**Summary of calculated elastic constant C12, shear modulus, elastic constant C13 and formation energy in crystals of space group I4/mmm**

We calculated the elastic constant C12, shear modulus, elastic constant C13 and formation energy of 12 crystals of space group I4/mmm with PBE, using CP2K, and collect the results here.

| crystal | C12 (GPa) | shear modulus (GPa) | C13 (GPa) | formation energy (eV/atom) |
|---|---|---|---|---|
| Li3Ag | 17.7 | 10.3 | 24.59 | -0.142 |
| Li2PdH4 | 6.2 | 12.5 | 6.51 | -0.294 |
| SrGa2Pd2 | 41.9 | 15.1 | 63.59 | -0.673 |
| Ba2HfTe4 | 20.3 | 16.8 | 23.77 | -1.315 |
| SnPb4Te5 | 40.7 | 25.4 | 4.57 | -0.388 |
| SrLi2Si2 | 26.8 | 31.0 | 19.45 | -0.294 |
| Bi2TeO2 | 65.0 | 31.5 | 42.68 | -0.846 |
| Ge3Se2S | 52.4 | 37.6 | 9.07 | -0.240 |
| CoPd2Si6 | 71.3 | 38.2 | 121.23 | -0.243 |
| CoPt2Si6 | 85.0 | 43.1 | 140.70 | -0.403 |
| Al2Pt | 156.3 | 45.6 | 83.51 | -0.723 |
| TaRe2 | 225.7 | 143.8 | 215.61 | -0.115 |

The elastic constant C12 and the shear modulus tend to move in the same direction here, so crystals with a higher elastic constant C12 generally have a higher shear modulus. Compare SrGa2Pd2 and SrLi2Si2. The elastic constant C12 is higher for SrGa2Pd2 (41.9 GPa against 26.8 GPa), but the shear modulus of SrGa2Pd2 is lower (15.1 GPa against 31.0 GPa), contrary to the trend. Of all the crystals listed, TaRe2 has the highest shear modulus (143.8 GPa) and Li3Ag the lowest (10.3 GPa).